Calculated density of states near the Fermi level and Fermi velocity are tabulated for 6 crystals that contain tungsten. Calculations were done with revPBE in GPAW. The crystal structures had been relaxed with a different method, r2SCAN, before these calculations. The mean atomic mass column is fixed by composition and is not a result of the calculations.

```json
[
  {"crystal": "TaPtIrW", "structure": "Pmm2", "DOS within 0.2 eV of the Fermi level (states/eV per atom)": 0.68, "mean Fermi velocity (×10⁵ m/s)": 4.140, "mean atomic mass (u)": 188.0},
  {"crystal": "PtIrRuW", "structure": "Pmm2", "DOS within 0.2 eV of the Fermi level (states/eV per atom)": 0.86, "mean Fermi velocity (×10⁵ m/s)": 3.346, "mean atomic mass (u)": 168.1},
  {"crystal": "PtIrWMo", "structure": "Pmm2", "DOS within 0.2 eV of the Fermi level (states/eV per atom)": 0.51, "mean Fermi velocity (×10⁵ m/s)": 5.299, "mean atomic mass (u)": 166.8},
  {"crystal": "NbPtIrW", "structure": "Pmm2", "DOS within 0.2 eV of the Fermi level (states/eV per atom)": 0.69, "mean Fermi velocity (×10⁵ m/s)": 4.403, "mean atomic mass (u)": 166.0},
  {"crystal": "WMo", "structure": "Cmme", "DOS within 0.2 eV of the Fermi level (states/eV per atom)": 0.55, "mean Fermi velocity (×10⁵ m/s)": 7.213, "mean atomic mass (u)": 139.9},
  {"crystal": "TaWC2", "structure": "Pmm2", "DOS within 0.2 eV of the Fermi level (states/eV per atom)": 0.62, "mean Fermi velocity (×10⁵ m/s)": 3.631, "mean atomic mass (u)": 97.2}
]
```

A higher density of states near the Fermi level mostly goes with a lower Fermi velocity here. Against this trend, the Fermi velocity of NbPtIrW (4.403 ×10⁵ m/s) is higher than that of TaWC2 (3.631 ×10⁵ m/s), even though the density of states near the Fermi level of NbPtIrW (0.69 states/eV per atom) is higher than that of TaWC2 (0.62 states/eV per atom). WMo has the highest Fermi velocity in the table, at 7.213 ×10⁵ m/s. PtIrRuW has the lowest, at 3.346 ×10⁵ m/s. These calculations do not establish that every crystal listed can be made. Some of them exist only on paper.